Here are band gap and effective electron mass for 7 crystals that contain oxygen. The calculations used revPBE+D3(BJ) and were carried out in CP2K 2026.2. The structures used here come from an earlier relaxation with PBEsol. Mean atomic masses were not calculated by the method. They are taken from the formula.

```
crystal             band gap (eV)  electron mass (mₑ)  mean atomic mass (u)
SiGeO4 (I4_1md)               2.9               0.335                    27
Si2Bi3PO14 (P1)               0.7               0.693                    47
AlGaCu2O4 (P-3m1)             1.3               0.549                    36
AlIn2Cu3O6 (C2/m)             0.6               0.547                    45
Ba8P4H2O (I4/mmm)             0.7               0.210                    83
Ge3SnO8 (Cmmm)                1.0               0.197                    39
Ba8As4H2O (I4/mmm)            0.7               0.330                    94
```

The band gap ranges from 0.6 eV for AlIn2Cu3O6 to 2.9 eV for SiGeO4. The band gaps mostly run against the mean atomic masses. A crystal with a higher mean atomic mass usually has a smaller band gap. Compare Ba8P4H2O with AlIn2Cu3O6. The mean atomic mass of Ba8P4H2O, 83 u, is higher than the 45 u of AlIn2Cu3O6. The band gap of Ba8P4H2O, 0.7 eV, is larger than the 0.6 eV of AlIn2Cu3O6. This goes against the tendency.